Scope: 12 point defects in crystals that contain oxygen. Quantities: gap between filled and empty levels and maximum atomic spin moment. Method: PBEsol, run in the unnamed code.

```
crystal    crystal structure                                      defect  gap between filled and empty levels (eV)  max. spin moment of an atom (μB)
Ta2O5                   Pmmn                                      25% Mn                                      0.00                             1.526
VSeO4                 P2_1/c                                    3.12% Cl                                      0.00                             0.764
Mg2ZnO3                P-3m1                  Cu-doped, cell of 36 atoms                                      0.40                             0.590
ZrHf3O8                 Pmm2  Hf vacancy (site 2 of 2), cell of 23 atoms                                      0.00                             0.587
Y3TaO7                  Cmcm                  Mo-doped, cell of 44 atoms                                      0.21                             0.561
TaAlO4                  C2/m                   N-doped, cell of 36 atoms                                      0.83                             0.528
Ag2O3                   Fdd2                  Pd-doped, cell of 30 atoms                                      0.00                             0.344
PbSb2S3O3                 Cm                  Ge-doped, cell of 27 atoms                                      0.23                             0.322
Ta3NbN4O4                 Cm                                     8.33% C                                      0.25                             0.298
La2Si2O7              P2_1/m                                    12.5% Bi                                      0.60                             0.261
Ba4Ta2O9              P6_3/m                  Ti-doped, cell of 30 atoms                                      0.00                             0.170
LuAlGa2O6                 R3                  Zn-doped, cell of 40 atoms                                      0.00                             0.105
```

- The extremes of maximum atomic spin moment are 1.526 μB for Ta2O5 with 25% Mn and 0.105 μB for Zn-doped LuAlGa2O6.
- The gap between filled and empty levels does not follow the maximum atomic spin moment in any clear way here.
- Cu-doped Mg2ZnO3 and the Hf vacancy in ZrHf3O8 have nearly the same maximum atomic spin moment (0.590 μB and 0.587 μB) but clearly different gaps between filled and empty levels (0.40 eV and 0.00 eV).